# Crystals that contain hafnium: minimum direct gaps

The following values of minimum direct gaps were calculated for 8 crystals that contain hafnium with PBEsol, using SIESTA 5.4.2. The crystal structures had been relaxed beforehand with PBE+D3(BJ). The column of mean atomic mass follows from composition alone.

<table>
<tr><th>crystal</th><th>structure</th><th>mean atomic mass (u)</th><th>minimum direct gap (eV)</th></tr>
<tr><td>ZrHf3Se8</td><td>C2/m</td><td>104.9</td><td>0.3</td></tr>
<tr><td>HfO2</td><td>CdI2 type</td><td>70.2</td><td>4.8</td></tr>
<tr><td>HfPt3S8</td><td>C2/m</td><td>85.0</td><td>0.9</td></tr>
<tr><td>ZrHfS4</td><td>P2/m</td><td>66.3</td><td>0.8</td></tr>
<tr><td>HfS2</td><td>CdI2 type</td><td>80.9</td><td>1.7</td></tr>
<tr><td>ZrHfS4</td><td>C2/m</td><td>66.3</td><td>0.6</td></tr>
<tr><td>HfSe2</td><td>CdI2 type</td><td>112.1</td><td>1.3</td></tr>
<tr><td>Hf4SeS7</td><td>P3m1</td><td>84.8</td><td>1.3</td></tr>
</table>

Sorting by the minimum direct gap does not bring the mean atomic mass into any recognizable order. The minimum direct gap ranges from 0.3 eV for ZrHf3Se8 to 4.8 eV for HfO2. Moving down the group in the series HfO2 4.8 eV, HfS2 1.7 eV, HfSe2 1.3 eV, the minimum direct gap drops at each step.